This table lists the change in volume per atom and density of states near the Fermi level of 6 point defects in crystals that contain cadmium. We calculate all values with PBEsol in Quantum ESPRESSO.

```
crystal      crystal structure                                                               defect  change in volume (%)  DOS within 0.4 eV of the Fermi level (states/eV per atom)
CdO                  rock salt                                                               25% In                   2.2                                                      0.124
CdGeP2                     R3m                                           In-doped, cell of 28 atoms                   0.7                                                      0.235
Cd                         hcp                                           Ga-doped, cell of 36 atoms                   0.0                                                      0.247
Cd2Rh                   P4/mmm                      25% Pd, −0.8% biaxial strain in the (001) plane                   0.2                                                      0.313
TaCd3                   P4/mmm  Ti-doped, +0.5% biaxial strain in the (001) plane, cell of 32 atoms                   0.0                                                      0.440
Mg3Zr2Ti2Cd               I4mm                                                               25% Ta                  −2.2                                                      0.719
```

CdO with 25% In has the largest change in volume per atom in the table, at 2.2 %, and Mg3Zr2Ti2Cd with 25% Ta has the smallest, at −2.2 %. Crystals with a larger change in volume per atom mostly have a lower density of states near the Fermi level. Compare Cd2Rh with 25% Pd with Ga-doped Cd: Cd2Rh with 25% Pd has a larger change in volume per atom (0.2 % against 0.0 %), and still its density of states near the Fermi level is higher (0.313 states/eV per atom against 0.247 states/eV per atom).